## Table of band gap and ionisation energy for films with (010) faces

We ran HSE06@PBE calculations in GPAW for 13 films with (010) faces. The table shows the resulting band gap and ionisation energy. All calculations start from structures relaxed with PBE.

| crystal | crystal structure | film | band gap (eV) | ionisation energy (eV) |
|---|---|---|---|---|
| SiGe5(010) | Imm2 | 12.1 Å, H-capped | 1.24 | 4.7 |
| Pb3TeSeS(010) | Imm2 | 12.6 Å | 1.54 | 4.9 |
| GeSnTeS(010) | Cm | 6.3 Å | 0.88 | 4.9 |
| MgSn2O3(010) | P2_1/m | 6.0 Å | 2.40 | 5.3 |
| Ga6As5P(010) | Cm | 12.1 Å | 1.61 | 5.3 |
| AlGaTlP3(010) | Imm2 | 8.0 Å | 1.80 | 5.6 |
| AlGa3As2P2(010) | Cm | 9.9 Å | 1.55 | 5.6 |
| Al4GaAsP4(010) | Cm | 5.9 Å | 1.15 | 6.0 |
| BiSI(010) | Pnma | 6.2 Å | 2.38 | 6.2 |
| Zn3TeSeS(010) | Cm | 8.2 Å | 2.90 | 6.3 |
| ZnCd2Se2S(010) | Cm | 8.4 Å | 2.43 | 6.5 |
| GaInS3(010) | Cm | 5.7 Å | 2.33 | 6.8 |
| SiGeO4(010) | Cmmm | 15.5 Å | 3.84 | 9.1 |

The band gap tends to follow the ionisation energy. Higher values of one mostly come with higher values of the other. Compare Al4GaAsP4(010) (ionisation energy 6.0 eV, band gap 1.15 eV) with MgSn2O3(010) (ionisation energy 5.3 eV, band gap 2.40 eV). Here the crystal with the higher ionisation energy has the smaller band gap. The comparison of GaInS3(010) with Zn3TeSeS(010) gives one more exception. Here GaInS3(010) has the higher ionisation energy of the two, at 6.8 eV compared with 6.3 eV. But GaInS3(010) has a smaller band gap, at 2.33 eV compared with 2.90 eV for Zn3TeSeS(010).